# Table of band gap and Young's modulus for crystals that contain arsenic

Below are PBE+D3 values of band gap and Young's modulus for 11 crystals that contain arsenic, all calculated with SIESTA.

| crystal | structure | band gap (eV) | Young's modulus (GPa) |
|---|---|---|---|
| Ca2AsCl | P3m1 | 1.961 | 22.0 |
| Ga4AsP3 | P-43m | 1.298 | 122.6 |
| Mg3AsP | Pmm2 | 1.214 | 74.3 |
| Ga2AsP | P-4m2 | 0.967 | 109.9 |
| K4ZnAsP | R3m | 0.889 | 20.1 |
| Li4AsH | I4_1/a | 0.847 | 34.3 |
| Al3InSb2As2 | Cmm2 | 0.564 | 78.5 |
| In4SbAs3 | P-43m | 0.000 | 59.3 |
| In4As3P | P-43m | 0.000 | 66.5 |
| Ga3SbAs2 | I-4m2 | 0.000 | 89.0 |
| ZnSnAs2 | I-42d | 0.000 | 81.7 |

The values of Young's modulus scatter without a clear dependence on band gap. Averaged over the 3 crystals that contain gallium, the Young's modulus is 107.2 GPa, against 54.6 GPa for the rest. Ga4AsP3 has the highest Young's modulus (122.6 GPa) and K4ZnAsP the lowest Young's modulus (20.1 GPa).